Computed band gaps for a set of crystals that contain selenium

We calculate the band gaps of 13 crystals that contain selenium with PBE0, using VASP, and collect the results in the table below. Before these calculations, another method, LDA, relaxed the structures. The column with the mean atomic mass follows from the formula and does not depend on the calculations. Calculations like these leave open whether every crystal in the list can be made, and some of them exist only on paper.

```json
[
  {"crystal": "Mg2SeS", "structure": "P3m1", "mean atomic mass (u)": 39.9, "band gap (eV)": 4.57},
  {"crystal": "Zn2SeS", "structure": "P3m1", "mean atomic mass (u)": 60.4, "band gap (eV)": 3.53},
  {"crystal": "BaCuSeF", "structure": "P4/nmm", "mean atomic mass (u)": 74.7, "band gap (eV)": 3.19},
  {"crystal": "Ba4SeS7", "structure": "P1", "mean atomic mass (u)": 71.1, "band gap (eV)": 3.09},
  {"crystal": "Ba4Se3S5", "structure": "P1", "mean atomic mass (u)": 78.9, "band gap (eV)": 2.75},
  {"crystal": "ZnCdSeS", "structure": "P3m1", "mean atomic mass (u)": 72.2, "band gap (eV)": 2.51},
  {"crystal": "Cd2SeS", "structure": "P3m1", "mean atomic mass (u)": 84.0, "band gap (eV)": 2.46},
  {"crystal": "Ba2Se3S", "structure": "Pc", "mean atomic mass (u)": 90.6, "band gap (eV)": 2.37},
  {"crystal": "Cd4TeSe2S", "structure": "Pm", "mean atomic mass (u)": 95.9, "band gap (eV)": 2.12},
  {"crystal": "BaSe2", "structure": "C2/c", "mean atomic mass (u)": 98.4, "band gap (eV)": 2.08},
  {"crystal": "ZnHgSe2", "structure": "P3m1", "mean atomic mass (u)": 106.0, "band gap (eV)": 1.08},
  {"crystal": "Bi2Sb2Te5Se", "structure": "P1", "mean atomic mass (u)": 137.8, "band gap (eV)": 0.98},
  {"crystal": "GePbSe3", "structure": "Cm", "mean atomic mass (u)": 103.3, "band gap (eV)": 0.61}
]
```

The band gap ranges from 0.61 eV for GePbSe3 up to 4.57 eV for Mg2SeS. The band gap and the mean atomic mass mostly move in opposite directions: where the band gap is larger, the mean atomic mass is usually lower. The tendency breaks for BaCuSeF and Ba4SeS7. With 3.19 eV against 3.09 eV, the band gap of BaCuSeF is larger, yet its mean atomic mass (74.7 u) is higher than that of Ba4SeS7 (71.1 u).